Crystals of three elements: calculated density of states near the Fermi level, elastic constant C44 and mean nearest-neighbour distance

Using rev-vdW-DF2 in CP2K, we calculated the density of states near the Fermi level, elastic constant C44 and mean nearest-neighbour distance of 10 crystals of three elements, which the table below summarizes.

| crystal | structure | DOS within 0.2 eV of the Fermi level (states/eV per atom) | C44 (GPa) | mean nearest-neighbour distance (Å) |
|---|---|---|---|---|
| Hg5Te4Se | I4/mmm | 0.6 | 13 | 2.97 |
| Si3Ge5Pb2 | I-4m2 | 0.1 | 37 | 2.53 |
| Mg2ZnAg | Heusler | 0.3 | 47 | 2.87 |
| LiIn2Rh | Heusler | 0.4 | 60 | 2.82 |
| CaHfAs2 | R-3m | 0.1 | 63 | 2.79 |
| Ti3InC | Pm-3m | 0.7 | 79 | 2.29 |
| TiSiC2 | P-6m2 | 0.1 | 81 | 1.91 |
| TaNbN | P4/nmm | 0.6 | 89 | 2.21 |
| BaGeO3 | cubic perovskite | 0.2 | 140 | 2.16 |
| SrGeO3 | cubic perovskite | 0.1 | 141 | 2.09 |

The elastic constant C44 spans from 13 GPa for Hg5Te4Se to 141 GPa for SrGeO3. A higher elastic constant C44 is, in most cases, accompanied by a smaller mean nearest-neighbour distance.

The trend does not hold for LiIn2Rh and Si3Ge5Pb2. Although the elastic constant C44 of LiIn2Rh is higher (60 GPa compared with 37 GPa), its mean nearest-neighbour distance is larger, at 2.82 Å against 2.53 Å. For the 3 crystals that contain germanium, the mean elastic constant C44 is 106 GPa. The remaining crystals average 62 GPa.